### Calculated band gaps for crystals of space group P-4m2 that contain chlorine

For 6 crystals of space group P-4m2 that contain chlorine, the table gives the band gaps. These values come from calculations with PBE, carried out in Quantum ESPRESSO. The structures used here were not relaxed with the same method. They had been relaxed earlier with PBEsol. Unlike the other columns, the mean atomic mass needs no calculation beyond the chemical formula.

| crystal | mean atomic mass (u) | band gap (eV) |
|---|---|---|
| Mn2NCl | 39.83 | 0.000 |
| Bi2SCl2O | 89.49 | 1.222 |
| Ni2NCl | 41.71 | 0.000 |
| Zn2NCl | 45.05 | 0.314 |
| Bi2SeCl2O | 97.31 | 0.847 |
| Bi2TeCl2O | 105.41 | 0.358 |

If we change only one element and move it down its group, the band gap falls at each step: Bi2SCl2O 1.222 eV, Bi2SeCl2O 0.847 eV, Bi2TeCl2O 0.358 eV. If we compare the band gap with the mean atomic mass, we find that the two rise together for the most part. Bi2SCl2O does not fit this tendency: its band gap is larger than that of Bi2TeCl2O (1.222 eV against 0.358 eV), yet its mean atomic mass is lower (89.49 u against 105.41 u). Grouping by whether they contain oxygen, we find a mean band gap of 0.809 eV for the 3 that do and 0.105 eV for those that do not. It is usual for PBE to give band gaps that are smaller than those measured.